The following table collects the surface energy and mean nearest-neighbour distance for 10 films with (001) faces. Every entry comes from a calculation with PET-OMAD-S in UPET 0.3.1.

| crystal | crystal structure | film | surface energy (J/m²) | mean nearest-neighbour distance (Å) |
|---|---|---|---|---|
| TaNb2C3(001) | Immm | 14.3 Å | 3.14 | 2.17 |
| PdPtSe4(001) | P2_1/c | 11.8 Å | 0.63 | 2.39 |
| RhSe2(001) | Pa-3 | 9.1 Å | 0.51 | 2.43 |
| ScS(001) | rock salt | 7.7 Å | 0.60 | 2.50 |
| Sn4S5(001) | I4/m | 5.5 Å | 0.18 | 2.57 |
| WMo(001) | P2_1/m | 10.3 Å | 3.60 | 2.59 |
| Zn2PdPt(001) | Cmcm | 4.0 Å | 1.59 | 2.60 |
| ZnBi(001) | Pbca | 12.4 Å | 0.17 | 2.65 |
| IrMo(001) | Pmma | 9.6 Å | 2.65 | 2.67 |
| AuSn4(001) | Ccce | 13.3 Å | 0.57 | 2.78 |

In this set of crystals, knowing the mean nearest-neighbour distance tells us little about the surface energy. The mean nearest-neighbour distance alone does not settle the surface energy. For ZnBi(001) and IrMo(001), the mean nearest-neighbour distance is 2.65 Å and 2.67 Å, nearly equal, but the surface energy is 0.17 J/m² and 2.65 J/m². If we sort by mean nearest-neighbour distance, AuSn4(001) comes out on top with 2.78 Å and TaNb2C3(001) ends up last with 2.17 Å.